Calculated density and maximum atomic spin moment of crystals of space group Pmm2

The density and maximum atomic spin moment of 7 crystals of space group Pmm2 are collected here. Each value is the result of a calculation with PBEsol in the unnamed plane-wave code.

```
crystal      density (g/cm³)  max. spin moment of an atom (μB)
CaMnBiBr                 5.6                              4.28
Hf2TiTaO8                9.4                              0.47
TaAl3Co6Ni2              8.8                              1.40
TiGa2InSb4               5.4                              0.72
ZnCdCu2O4                7.4                              0.65
Ba2VFeO6                 6.5                              2.91
Co5Ni3Ge4                9.4                              0.26
```

As a rule here, the maximum atomic spin moment is smaller in crystals whose density is higher. Ba2VFeO6 and TiGa2InSb4 go against this. Although Ba2VFeO6 has the higher density of the two (6.5 g/cm³ and 5.4 g/cm³), its maximum atomic spin moment of 2.91 μB is larger than the 0.72 μB of TiGa2InSb4.